### Calculated elastic constant C12, Young's modulus and density for crystals of space group I4/mcm

The table below lists the elastic constant C12, Young's modulus and density of 9 crystals of space group I4/mcm, calculated with SevenNet-0 in SevenNet.

<table>
<tr><th>crystal</th><th>C12 (GPa)</th><th>Young's modulus (GPa)</th><th>density (g/cm³)</th></tr>
<tr><td>Cd2Pd</td><td>67</td><td>29</td><td>9.040</td></tr>
<tr><td>Hf2Co</td><td>124</td><td>30</td><td>12.880</td></tr>
<tr><td>KBa4Bi3O</td><td>17</td><td>31</td><td>5.699</td></tr>
<tr><td>SrS2</td><td>42</td><td>40</td><td>3.444</td></tr>
<tr><td>Ba3HfO5</td><td>28</td><td>67</td><td>6.367</td></tr>
<tr><td>CoMo2</td><td>231</td><td>105</td><td>9.771</td></tr>
<tr><td>Ta2Co</td><td>215</td><td>110</td><td>14.919</td></tr>
<tr><td>V2Co</td><td>188</td><td>123</td><td>7.010</td></tr>
<tr><td>Ir3Ge</td><td>234</td><td>144</td><td>18.587</td></tr>
</table>

Crystals with a higher elastic constant C12 mostly have a higher Young's modulus as well. Hf2Co and Ba3HfO5 go against this. The elastic constant C12 of Hf2Co is higher (124 GPa against 28 GPa), but its Young's modulus is lower than that of Ba3HfO5 (30 GPa against 67 GPa). Of Cd2Pd and KBa4Bi3O, Cd2Pd has the higher elastic constant C12, 67 GPa to 17 GPa, and still its Young's modulus (29 GPa) is lower than that of KBa4Bi3O (31 GPa). So this pair breaks the tendency too.